### Data for crystals of two elements: calculated Poisson's ratio, longitudinal speed of sound and minimum optical phonon frequency

The following data cover 15 crystals of two elements. For each, the table gives the Poisson's ratio, longitudinal speed of sound and minimum optical phonon frequency, calculated with PET-OMAD-S in UPET 0.3.1.

```
crystal,Poisson's ratio,longitudinal speed of sound (km/s),min. optical phonon at Γ (cm⁻¹)
ZrTa (Cmmm),0.432,3.6,62
LaBi3 (Cu3Au type),0.408,2.5,65
CuIr (P-1),0.390,4.3,31
Zn5Ga3 (R-3m),0.378,3.7,17
ScOs2 (P6_3/mmc),0.372,4.8,73
Ta4B3 (R3m),0.352,4.8,75
BaO (NiAs type),0.326,4.1,81
Si5Sn (Imm2),0.278,6.3,82
MgCl2 (Pnnm),0.242,4.9,47
FeAs2 (Pnnm),0.233,5.9,117
P2Se (I4_1/amd),0.221,6.0,-40
CrSi2 (P6_222),0.214,8.7,192
NbAl5 (R-3c),0.182,7.3,155
BP (wurtzite),0.170,10.7,190
HfB2 (P6/mmm),0.148,6.7,418
```

Broadly, the Poisson's ratio moves against the longitudinal speed of sound: a higher longitudinal speed of sound mostly goes with a lower Poisson's ratio. ScOs2 and BaO show an exception. The longitudinal speed of sound is higher for ScOs2 (4.8 km/s, against 4.1 km/s for BaO), yet the Poisson's ratio of ScOs2 is higher: 0.372 against 0.326.

Comparing Si5Sn with FeAs2 gives one more exception: Si5Sn has a higher longitudinal speed of sound, 6.3 km/s against 5.9 km/s, yet a higher Poisson's ratio, 0.278 against 0.233. Among these crystals the Poisson's ratio is highest for ZrTa and lowest for HfB2, with values of 0.432 and 0.148. The frequencies in this table follow the common convention that imaginary values are printed with a minus sign. Whenever one appears, the structure it belongs to is not stable in this form.